## On the formation energy, effective hole mass and effective electron mass of crystals of space group I-4

This section turns to 6 crystals of space group I-4, whose formation energy, effective hole mass and effective electron mass were computed with PBEsol as implemented in VASP and are listed in the table that follows.

| crystal | formation energy (eV/atom) | hole mass (mₑ) | electron mass (mₑ) |
|---|---|---|---|
| Zn2SiSnAs4 | -0.152 | 0.08 | 0.04 |
| Ga4InAsP4 | -0.342 | 0.17 | 0.08 |
| NaSrLiGeS4 | -1.230 | 1.28 | 0.52 |
| BaCaW2S8 | -0.936 | 1.42 | 0.94 |
| LaScTa2O8 | -3.219 | 1.73 | 3.51 |
| Li3InH8N4 | -0.411 | 2.35 | 1.15 |

There is a general tendency for the effective electron mass to increase along with the effective hole mass: a larger effective hole mass usually goes together with a larger effective electron mass. Li3InH8N4 runs against this tendency: its effective hole mass of 2.35 mₑ is larger than that of LaScTa2O8 (1.73 mₑ), yet its effective electron mass, 1.15 mₑ, is smaller than the 3.51 mₑ found for LaScTa2O8. The largest effective hole mass in the table is found for Li3InH8N4, namely 2.35 mₑ, and the smallest for Zn2SiSnAs4, namely 0.08 mₑ.